For 9 crystals that contain antimony we compute the volume per atom and density with PBE, using GPAW 26.7.0, and collect the results in the table below. The mean atomic mass does not come from the calculations. It follows directly from the formula.

| crystal | structure | volume per atom (Å³) | density (g/cm³) | mean atomic mass (u) |
|---|---|---|---|---|
| AlIn4Sb5 | Imm2 | 34.8 | 5.2 | 110 |
| LiInSnSb2 | P-4m2 | 34.1 | 4.7 | 97 |
| GaIn2Sb3 | P3m1 | 34.0 | 5.4 | 111 |
| ScBiSb2Te4Se2 | Pm | 33.1 | 5.8 | 117 |
| Sr4Sb2O | I4/mmm | 31.1 | 4.6 | 87 |
| Al2Ga2InSb5 | Cm | 31.1 | 4.9 | 92 |
| Al3In3Sb4AsP | Cm | 30.0 | 4.7 | 85 |
| AlGa5Sb6 | P3m1 | 30.0 | 5.1 | 92 |
| Pb3SbN | Pm-3m | 26.6 | 9.5 | 151 |

As a rule, though not without exception, the crystals with the higher mean atomic mass also show the higher density. One exception concerns LiInSnSb2 and Al2Ga2InSb5: LiInSnSb2 has the higher mean atomic mass, 97 u compared with 92 u, but its density, 4.7 g/cm³, is lower than the 4.9 g/cm³ of Al2Ga2InSb5.

Although the atoms of LiInSnSb2 weigh more than those of Al2Ga2InSb5, LiInSnSb2 has the lower density. Its atoms occupy more space, 34.1 Å³ against 31.1 Å³, and this outweighs their greater mass. The density spans a range from 4.6 g/cm³ for Sr4Sb2O to 9.5 g/cm³ for Pb3SbN.